## Ionisation energy, minimum direct gap and electron affinity across films that contain oxygen

VASP calculations at the LDA level gave the ionisation energy, minimum direct gap and electron affinity of the 6 films that contain oxygen listed here. Geometries were relaxed with PBE in a preceding step.

| crystal | crystal structure | film | ionisation energy (eV) | minimum direct gap (eV) | electron affinity (eV) |
|---|---|---|---|---|---|
| HfSiO4(110) | F-43m | 11.7 Å | 5.83 | 0.773 | 5.053 |
| GeO2(110) | rutile | 9.5 Å | 7.98 | 1.143 | 6.835 |
| SiO2(110) | C222_1 | 8.8 Å | 7.48 | 2.557 | 4.928 |
| TiO2(001) | C2/m | 6.3 Å | 7.24 | 2.655 | 4.867 |
| ZrHfO4(010) | Cmmm | 10.4 Å | 7.29 | 2.789 | 4.674 |
| YTaO4(010) | P2/c | 16.6 Å | 7.87 | 4.121 | 3.884 |

The electron affinity ranges from 3.884 eV for YTaO4(010) to 6.835 eV for GeO2(110). Where the electron affinity is larger, the minimum direct gap is mostly smaller. GeO2(110) runs against this: its electron affinity is larger than that of HfSiO4(110) (6.835 eV against 5.053 eV), but its minimum direct gap is larger (1.143 eV against 0.773 eV).